### Computed values of minimum direct gap, ionisation energy, electron affinity and surface energy for films that contain calcium

For 13 films that contain calcium, the minimum direct gap, ionisation energy, electron affinity and surface energy were obtained from r2SCAN calculations carried out with VASP, and the results are collected in the following table.

| crystal | crystal structure | film | minimum direct gap (eV) | ionisation energy (eV) | electron affinity (eV) | surface energy (J/m²) |
|---|---|---|---|---|---|---|
| CaSb2O6(11-20) | P-31m | 8.0 Å | 2.29 | 7.45 | 5.16 | 1.540 |
| CaZrNi2Sb2(11-20) | R3m | 8.7 Å | 0.30 | 3.79 | 3.52 | 1.332 |
| CaGaGeH(11-20) | P3m1 | 4.2 Å | 1.29 | 4.14 | 3.44 | 0.844 |
| SrCaCu2P2(11-20) | P-3m1 | 6.0 Å | 0.72 | 3.93 | 3.22 | 1.157 |
| CaC2(010) | C2/c | 8.2 Å | 2.47 | 5.56 | 3.09 | 0.947 |
| CaLi2SiO4(100) | I-42m | 7.6 Å | 4.20 | 7.22 | 3.02 | 1.230 |
| CaZnF4(001) | I4_1/a | 8.2 Å | 5.80 | 8.61 | 2.82 | 0.611 |
| SrCaSb(100) | I4/mmm | 9.7 Å | 0.20 | 2.62 | 2.47 | 0.676 |
| CaWO4(101) | I4_1/a | 4.7 Å | 5.48 | 7.57 | 2.13 | 0.585 |
| CaLiN(010) | Pnma | 3.6 Å | 0.61 | 2.41 | 2.01 | 0.897 |
| Ca2Si(111) | antifluorite | 4.1 Å | 1.26 | 2.80 | 1.92 | 0.537 |
| BaSrCa2Sb2O(100) | I4mm | 4.8 Å | 0.96 | 2.42 | 1.45 | 0.741 |
| Ca2ZnN2(100) | I4/mmm | 3.6 Å | 0.56 | 1.90 | 1.33 | 1.007 |

The extremes of the minimum direct gap in this set are CaZnF4(001), at 5.80 eV, and SrCaSb(100), at 0.20 eV, the former being the largest and the latter the smallest. A higher ionisation energy is usually accompanied by a larger minimum direct gap in this table. An exception is CaZrNi2Sb2(11-20) compared with BaSrCa2Sb2O(100). Its ionisation energy is higher: 3.79 eV versus 2.42 eV. Its minimum direct gap is smaller: 0.30 eV versus 0.96 eV.